**Crystals that contain silicon: density of states near the Fermi level and mean nearest-neighbour distance**

The following table gives calculated density of states near the Fermi level and mean nearest-neighbour distance for 14 crystals that contain silicon. The calculations used r2SCAN and were carried out with VASP.

```
crystal     structure  DOS within 0.2 eV of the Fermi level (states/eV per atom)  mean nearest-neighbour distance (Å)
ZrTaSi         P4/nmm                                                       0.41                               2.7457
Y2AlSi2          Immm                                                       0.44                               2.6849
SrAl2Si2        P-3m1                                                       0.09                               2.6567
LaRuSi         P4/nmm                                                       0.70                               2.6487
HfTiNb2Si4       Pmmm                                                       0.47                               2.6143
HfTiNb2Si4        R3m                                                       0.57                               2.5697
Ru2SiGe       Heusler                                                       0.17                               2.5696
ZrCuSiP        P4/nmm                                                       0.15                               2.5129
VSiGe            F222                                                       0.52                               2.5013
WSi2           P4/mmm                                                       0.49                               2.4188
NiPdPtSi6        Imm2                                                       0.27                               2.3756
TiCo2PtSi4         Pm                                                       0.51                               2.3277
W2MoSi3C3        I4mm                                                       0.37                               2.0020
Ti2WSiC4         P3m1                                                       0.30                               1.9628
```

Of the crystals listed, LaRuSi has the highest density of states near the Fermi level (0.70 states/eV per atom) and SrAl2Si2 the lowest (0.09 states/eV per atom). These data do not suggest a clear dependence of the density of states near the Fermi level on the mean nearest-neighbour distance. Although their mean nearest-neighbour distance is almost equal, 2.6567 Å for SrAl2Si2 and 2.6487 Å for LaRuSi, the density of states near the Fermi level differs markedly: 0.09 states/eV per atom against 0.70 states/eV per atom.